Density of states near the Fermi level and work function across films with (10-10) faces

For 9 films with (10-10) faces, we calculated the density of states near the Fermi level and work function with PBE in GPAW, and the results are gathered in the table below. The crystal structures used here had been relaxed beforehand with PBEsol.

```
crystal            crystal structure                    film  DOS within 0.2 eV of the Fermi level (states/eV per atom)  work function (eV)
Zr(10-10)                        hcp                   8.3 Å                                                       1.67                 4.3
Ti4GaTl(10-10)                     –  8 Å, Tl at the surface                                                       1.32                 4.1
AuPt(10-10)                     R-3m                   6.5 Å                                                       0.86                 5.5
SrMg2(10-10)                P6_3/mmc                  16.7 Å                                                       0.83                 2.8
Ti3Mo3P2N4(10-10)                  –   7 Å, P at the surface                                                       0.64                 5.0
Ta2C(10-10)                CdI2 type                  16.1 Å                                                       0.58                 3.7
Zr3AsN2(10-10)                     –  8 Å, As at the surface                                                       0.47                 4.8
Al9Cu7Ru2(10-10)                   –  7 Å, Ru at the surface                                                       0.44                 4.2
Al2PN(10-10)                    R-3m                   5.4 Å                                                       0.24                 4.6
```

Knowing the work function of a crystal here tells us little about its density of states near the Fermi level.